The table lists the ionisation energy, band gap and electron affinity of 16 sheets that contain tellurium. All values were calculated with HSE06 in VASP. All crystal structures came from an earlier relaxation with PBE+D3(BJ).

<table>
<tr><th>crystal</th><th>form</th><th>ionisation energy (eV)</th><th>band gap (eV)</th><th>electron affinity (eV)</th></tr>
<tr><td>BiSb3Te6</td><td>3 layers</td><td>4.774</td><td>0.511</td><td>4.3</td></tr>
<tr><td>Bi2Te2Se</td><td>parallel, Te over Se</td><td>5.285</td><td>0.804</td><td>4.5</td></tr>
<tr><td>As2Te3</td><td>2 layers</td><td>5.005</td><td>0.840</td><td>4.2</td></tr>
<tr><td>Bi2TeSe2</td><td>2 layers</td><td>5.545</td><td>0.861</td><td>4.7</td></tr>
<tr><td>Bi4Te3Se3</td><td>2 layers</td><td>5.542</td><td>0.895</td><td>4.6</td></tr>
<tr><td>InBiTeSe2</td><td>single layer</td><td>5.675</td><td>0.965</td><td>4.7</td></tr>
<tr><td>CrSiTe3</td><td>2 layers</td><td>5.269</td><td>1.020</td><td>4.2</td></tr>
<tr><td>Bi2Sb2Te3Se3</td><td>single layer</td><td>5.516</td><td>1.075</td><td>4.4</td></tr>
<tr><td>GaGeTe</td><td>2 layers</td><td>4.956</td><td>1.147</td><td>3.8</td></tr>
<tr><td>Bi2Te3</td><td>turned 180°, Te over Te</td><td>5.431</td><td>1.221</td><td>4.2</td></tr>
<tr><td>ZrGeTe4</td><td>single layer</td><td>5.098</td><td>1.255</td><td>3.8</td></tr>
<tr><td>CuTe2Cl</td><td>2 layers</td><td>5.819</td><td>1.414</td><td>4.4</td></tr>
<tr><td>InTe</td><td>turned 180°, Te over a hollow</td><td>5.280</td><td>1.504</td><td>3.8</td></tr>
<tr><td>MoTe4Br</td><td>single layer</td><td>5.567</td><td>1.618</td><td>3.9</td></tr>
<tr><td>Ga5InTe6</td><td>2 layers</td><td>5.273</td><td>1.822</td><td>3.5</td></tr>
<tr><td>Al2TeSe</td><td>2 layers</td><td>5.803</td><td>2.054</td><td>3.7</td></tr>
</table>

Al2TeSe came out with the largest band gap (2.054 eV), while BiSb3Te6 had the smallest (0.511 eV). In most pairs of crystals, the one with the larger electron affinity had the smaller band gap. An example that did not follow was InBiTeSe2 against BiSb3Te6. The electron affinity was 4.7 eV for InBiTeSe2 and 4.3 eV for BiSb3Te6, yet the band gap of InBiTeSe2 (0.965 eV) was larger than that of BiSb3Te6 (0.511 eV). Likewise, Bi2Sb2Te3Se3 had a larger electron affinity than As2Te3, 4.4 eV compared with 4.2 eV. Its band gap, at 1.075 eV, was nevertheless larger than the 0.840 eV recorded for As2Te3.